### Calculated mean nearest-neighbour distance and density of crystals of space group I-4m2

Calculated values of mean nearest-neighbour distance and density for 14 crystals of space group I-4m2 are collected in the table. The calculations used PET-OMat-S in UPET. The mean atomic mass is not a result of the calculations but follows directly from the formula.

| crystal | mean atomic mass (u) | mean nearest-neighbour distance (Å) | density (g/cm³) |
|---|---|---|---|
| MgCd4Se5 | 86.9 | 2.6608 | 4.9 |
| InGeSbS4 | 62.5 | 2.6669 | 4.6 |
| HfSeSN2 | 63.5 | 2.1261 | 6.6 |
| Zn4CdTe5 | 101.2 | 2.7007 | 5.4 |
| MgZn2O3 | 33.8 | 1.9970 | 4.6 |
| Cd2HgSe3 | 110.4 | 2.6930 | 6.1 |
| Ta2Nb2CN2 | 84.0 | 2.1919 | 11.4 |
| YCoIrSi2 | 79.2 | 2.4951 | 8.4 |
| ScNbSi2O8 | 26.8 | 1.7156 | 4.2 |
| GaIn4Bi5 | 157.4 | 2.9246 | 6.7 |
| LaMnFeGe2 | 79.0 | 2.5842 | 7.2 |
| In2CuPS2 | 64.7 | 2.4430 | 4.6 |
| LiLaNb2O7 | 40.3 | 2.0414 | 4.8 |
| SnC | 65.4 | 2.0868 | 6.4 |

In most cases, the mean atomic mass is higher where the mean nearest-neighbour distance is larger. InGeSbS4 runs against this: its mean nearest-neighbour distance is larger than that of Ta2Nb2CN2 (2.6669 Å against 2.1919 Å), yet its mean atomic mass, 62.5 u, is lower than the 84.0 u of Ta2Nb2CN2. GaIn4Bi5 shows the largest mean nearest-neighbour distance here (2.9246 Å), ScNbSi2O8 the smallest (1.7156 Å).